The table lists the density, mean nearest-neighbour distance and elastic constant C44 of 8 elemental crystals. All values were calculated with LDA in SIESTA.

```
crystal  structure  density (g/cm³)  mean nearest-neighbour distance (Å)  C44 (GPa)
C          diamond            3.579                                 1.54        585
Rh             fcc           12.868                                 2.66        226
Au             bcc           19.672                                 2.78         99
Al             fcc            2.858                                 2.81         44
Mg             hcp            1.872                                 3.12         24
Sn        P6_3/mmc            5.748                                 2.81         20
Pb             fcc           11.574                                 3.48         16
Cd             fcc            9.431                                 3.04          0
```

Of all crystals in the table, C has the highest elastic constant C44, at 585 GPa. The lowest elastic constant C44 belongs to Cd, at 0 GPa. Crystals with a higher elastic constant C44 mostly have a smaller mean nearest-neighbour distance. This is a tendency, not a strict rule. Compare Mg with Sn. The elastic constant C44 of Mg is higher, 24 GPa against 20 GPa. But the mean nearest-neighbour distance of Mg is larger, 3.12 Å against 2.81 Å.